Here 7 single layers appear with their electron affinity, band gap and ionisation energy, each computed with r2SCAN using VASP. We take the crystal structures from an earlier relaxation with PBE.

| crystal | electron affinity (eV) | band gap (eV) | ionisation energy (eV) |
|---|---|---|---|
| PbSe | 3.057 | 1.62 | 4.681 |
| NiPSe2S | 4.745 | 0.62 | 5.361 |
| GaGeBiSe4 | 4.806 | 0.74 | 5.543 |
| Sb2S3 | 4.252 | 1.40 | 5.652 |
| Ge2AsP | 3.849 | 1.81 | 5.659 |
| SiP | 3.876 | 2.21 | 6.087 |
| MgSbSe3 | 4.934 | 1.39 | 6.321 |

A larger electron affinity tends to go with a smaller band gap. SiP breaks the pattern relative to PbSe. Its electron affinity is larger (3.876 eV against 3.057 eV), and still its band gap is larger (2.21 eV against 1.62 eV). The electron affinity peaks at 4.934 eV for MgSbSe3 and bottoms out at 3.057 eV for PbSe.